# Data set of crystals that contain carbon with density, volume per atom and formation energy

Listed below are the density, volume per atom and formation energy of 12 crystals that contain carbon, as calculated with PBEsol in the unnamed code. No calculation is needed for the mean atomic mass, which follows from the formula alone.

```
crystal,density (g/cm³),volume per atom (Å³),mean atomic mass (u),formation energy (eV/atom)
Si3C (Cm),3.0,13.105,24.1,0.3403
SnC7 (P-43m),5.3,7.963,25.3,1.3058
Si5SnC6 (P3m1),4.1,11.210,27.6,-0.0060
ZrSi5Ge2C4 (P3m1),4.2,14.023,35.4,0.1570
Nb2VCN2 (I4/mmm),7.6,10.114,46.1,-0.9554
Nb2Cr2CN (P2_1/m),7.9,11.108,52.6,-0.6414
Zr3HfSi2C2 (Pm),7.8,14.204,66.5,-0.5183
TiTaAlC (P-6m2),8.1,13.804,67.0,-0.7170
TaNbC2 (Pmma),11.3,10.955,74.5,-0.5623
Hf2VCN2 (P3m1),11.6,10.675,74.7,-1.3701
ZrHfC (R3m),9.5,16.344,93.9,-0.7016
TaRuWC (P-6m2),15.1,13.109,119.5,-0.2192
```

A higher mean atomic mass usually goes with a higher density in this table, with some exceptions. One exception is Si5SnC6: its mean atomic mass is higher than that of SnC7 (27.6 u against 25.3 u), yet its density is lower, at 4.1 g/cm³ against 5.3 g/cm³.

For Si5SnC6, the heavier atoms are outweighed by a larger volume per atom: 11.210 Å³ against 7.963 Å³ for SnC7. This is why Si5SnC6 is the less dense of the two. The highest density in the table belongs to TaRuWC, at 15.1 g/cm³, and the lowest to Si3C, at 3.0 g/cm³. The 4 crystals that contain silicon have a mean density of 4.8 g/cm³. For the others, the mean is 9.6 g/cm³. These results say nothing about whether each crystal can be made. A number of them exist only on paper.